We calculated the minimum optical phonon frequency, c-axis Drude plasma energy and c-axis product of resistivity and mean free path of 11 crystals of two elements with PBEsol, using VASP. The values are collected below.

| crystal | structure | min. optical phonon at Γ (cm⁻¹) | c-axis Drude plasma energy (eV) | c-axis product of resistivity and mean free path (×10⁻¹⁶ Ω m²) |
|---|---|---|---|---|
| MgAg | R-3m | 121.4 | 8.722 | 8.908 |
| Al4Cu | I4/mmm | 85.0 | 8.360 | 8.196 |
| TiAl2 | P-3m1 | 136.1 | 4.645 | 10.010 |
| TaAl2 | I4/mmm | 160.6 | 6.711 | 7.449 |
| V3Pd2 | I4/mmm | 103.2 | 3.392 | 17.777 |
| Co3Cu | P-6m2 | 92.0 | 5.210 | 8.711 |
| Ti3Ru2 | I4/mmm | 136.6 | 1.890 | 69.550 |
| TiAl | P4/nmm | 105.0 | 4.285 | 11.943 |
| NbGa3 | I4/mmm | 90.2 | 2.466 | 35.490 |
| LaGa2 | I4_1/amd | 51.3 | 3.626 | 16.506 |
| AgPt | P4/nmm | 81.6 | 4.265 | 17.127 |

The minimum optical phonon frequency is highest for TaAl2 and lowest for LaGa2, with values of 160.6 cm⁻¹ and 51.3 cm⁻¹. Knowing the c-axis product of resistivity and mean free path of a crystal in this table says little about its minimum optical phonon frequency. The mean minimum optical phonon frequency is 125.9 cm⁻¹ for the 3 crystals that contain titanium and 98.2 cm⁻¹ for all others.